**Computed values of formation energy, density and volume per atom in crystals of space group Pmma**

The table lists formation energy, density and volume per atom for 9 crystals of space group Pmma. All values were calculated with MACE-MPA-0 in MACE.

```json
[
  {"crystal": "Ni2BC", "formation energy (eV/atom)": 0.249, "density (g/cm³)": 7.5, "volume per atom (Å³)": 7.80},
  {"crystal": "ZrHfNb2W2", "formation energy (eV/atom)": -0.072, "density (g/cm³)": 11.8, "volume per atom (Å³)": 19.28},
  {"crystal": "TiPd", "formation energy (eV/atom)": -0.549, "density (g/cm³)": 8.2, "volume per atom (Å³)": 15.59},
  {"crystal": "ZrHfSi4", "formation energy (eV/atom)": -0.623, "density (g/cm³)": 6.4, "volume per atom (Å³)": 16.42},
  {"crystal": "Pb2SO", "formation energy (eV/atom)": -0.671, "density (g/cm³)": 8.6, "volume per atom (Å³)": 22.30},
  {"crystal": "BaSrPb2O6", "formation energy (eV/atom)": -1.857, "density (g/cm³)": 7.7, "volume per atom (Å³)": 15.90},
  {"crystal": "TiSiO4", "formation energy (eV/atom)": -3.033, "density (g/cm³)": 1.9, "volume per atom (Å³)": 20.74},
  {"crystal": "ZrSiO4", "formation energy (eV/atom)": -3.054, "density (g/cm³)": 2.1, "volume per atom (Å³)": 23.72},
  {"crystal": "HfSiO4", "formation energy (eV/atom)": -3.151, "density (g/cm³)": 3.2, "volume per atom (Å³)": 23.18}
]
```

The data show an inverse tendency. A larger volume per atom generally comes with a lower formation energy. The tendency does not hold for every pair. For ZrHfNb2W2, the volume per atom is larger than for BaSrPb2O6 (19.28 Å³ and 15.90 Å³), but the formation energy is higher (−0.072 eV/atom and −1.857 eV/atom). Going down the group in the series TiSiO4 −3.033 eV/atom, ZrSiO4 −3.054 eV/atom, HfSiO4 −3.151 eV/atom, the formation energy decreases at every step. The formation energy is highest for Ni2BC (0.249 eV/atom) and lowest for HfSiO4 (−3.151 eV/atom). Consider the 5 crystals that contain oxygen. Their formation energy averages −2.353 eV/atom. The remaining crystals average −0.249 eV/atom.